**Crystals of space group Cm and their minimum direct gaps**

Calculations with LDA in GPAW provide the minimum direct gaps of 10 crystals of space group Cm, which are given in the table below. The calculations use structures that had previously been relaxed with rev-vdW-DF2. The column with the mean atomic mass requires no calculation, since it is determined by the formula alone.

| crystal | minimum direct gap (eV) | mean atomic mass (u) |
|---|---|---|
| Si3C5 | 0.27 | 18.0 |
| As4Te3S3 | 0.53 | 77.9 |
| AlB3P2N2 | 0.81 | 18.7 |
| Al2B3PN4 | 1.12 | 17.3 |
| AlB4PN4 | 1.18 | 15.7 |
| MgGeSn2O4 | 1.21 | 49.8 |
| Sn3PbO4 | 1.46 | 78.4 |
| MgGeO2 | 1.94 | 32.2 |
| ZnSnO2 | 2.01 | 54.0 |
| AlB2N3 | 3.11 | 15.1 |

Of the crystals listed, AlB2N3 has the largest minimum direct gap, 3.11 eV, and Si3C5 the smallest, 0.27 eV. The minimum direct gap does not follow the mean atomic mass in any evident way here.